### Calculated elastic constant C12 and formation energy for crystals that contain hafnium

This table holds elastic constant C12 and formation energy of 13 crystals that contain hafnium, each computed with MACE-MPA-0 using MACE.

```
crystal,structure,C12 (GPa),formation energy (eV/atom)
HfNb3C2N2,P-6m2,212,-0.908
Hf3Ta5C8,R-3m,189,-0.836
ZrHf5N6,P-6m2,158,-1.770
Hf2TiC2N,P-3m1,138,-1.262
Hf2Si3C5,P3m1,137,-0.128
HfAu,CsCl type,128,-0.417
ZrHfN2O,I4mm,126,-2.206
Zr3HfS8,P4/mmm,119,-1.279
Hf5P4C,R-3m,77,-1.169
Zr2Hf2SnS10,R-3m,71,-1.072
Lu3YZr4Hf8,P-6m2,65,0.064
Ba3HfSnO7,I4mm,62,-2.903
Ba2HfTe4,I4/mmm,14,-1.331
```

The formation energy ranges from -2.903 eV/atom for Ba3HfSnO7 to 0.064 eV/atom for Lu3YZr4Hf8. This table shows no consistent relation between the elastic constant C12 and the formation energy. HfAu and ZrHfN2O have nearly the same elastic constant C12 (128 GPa and 126 GPa), but their formation energy differs clearly: -0.417 eV/atom against -2.206 eV/atom.